Calculated elastic constant C44, volume per atom and Young's modulus of crystals that contain antimony

Listed below are the elastic constant C44, volume per atom and Young's modulus of 12 crystals that contain antimony, as calculated in UPET 0.3.1 with PET-OMAD-S.

```
crystal,structure,C44 (GPa),volume per atom (Å³),Young's modulus (GPa)
Sc6AlB2Sb,P4/mmm,58,19.3,158.1
IrSb3,Im-3,47,25.0,144.4
LuNiSb,half-Heusler,44,19.9,139.2
CuSbN2,I-42d,49,13.1,96.4
Ga2SbP,I-42d,50,23.8,93.2
Al2B2Sb3As,R3m,25,21.9,75.7
GaAlSb2,P-4m2,36,28.8,70.0
BeSnSb2,I-42d,33,27.5,65.6
Zn2SiSnSb4,I-4,34,29.0,65.3
Ga5BiSb4,I-4m2,32,29.1,61.1
Sn2SbCl,P-6m2,17,29.4,28.3
In3Au2Sb,R3m,8,23.9,20.5
```

On the whole, the Young's modulus is higher where the elastic constant C44 is higher. Compared with Al2B2Sb3As, Zn2SiSnSb4 has the higher elastic constant C44 (34 GPa against 25 GPa) and nevertheless the lower Young's modulus (65.3 GPa against 75.7 GPa), contrary to the tendency. Calculations of this kind do not establish whether all of these crystals can be synthesised, and some of them exist only on paper.